Below are calculated values of density, elastic constant C44 and Young's modulus for 8 crystals that contain potassium. The calculations used PET-OMat-S in UPET. The mean atomic mass is given for reference. It follows from the formula alone.

```
crystal          structure  density (g/cm³)  C44 (GPa)  Young's modulus (GPa)  mean atomic mass (u)
KNiO2                I-42d            3.522       19.3                  45.06                  32.4
KPdF3     cubic perovskite            4.231       13.7                  58.47                  40.5
K2InCoF6             Fm-3m            3.729       15.3                  58.99                  36.6
KMnRuAs2             I-4m2            5.294       18.6                  54.91                  69.0
KMgBi               P4/nmm            4.336        9.8                  29.50                  90.8
K2PtCl6              Fm-3m            3.217        8.5                  19.12                  54.0
K3NaAg8               P3m1            5.741       13.9                  37.77                  83.6
KH               rock salt            1.437       10.0                  24.79                  20.1
```

In this table, the elastic constant C44 tends to be higher where the Young's modulus is higher. KPdF3 has a higher Young's modulus than KNiO2, at 58.47 GPa against 45.06 GPa. Yet its elastic constant C44 is lower, at 13.7 GPa against 19.3 GPa. K2InCoF6 has the highest Young's modulus in the table, at 58.99 GPa. K2PtCl6 has the lowest, at 19.12 GPa.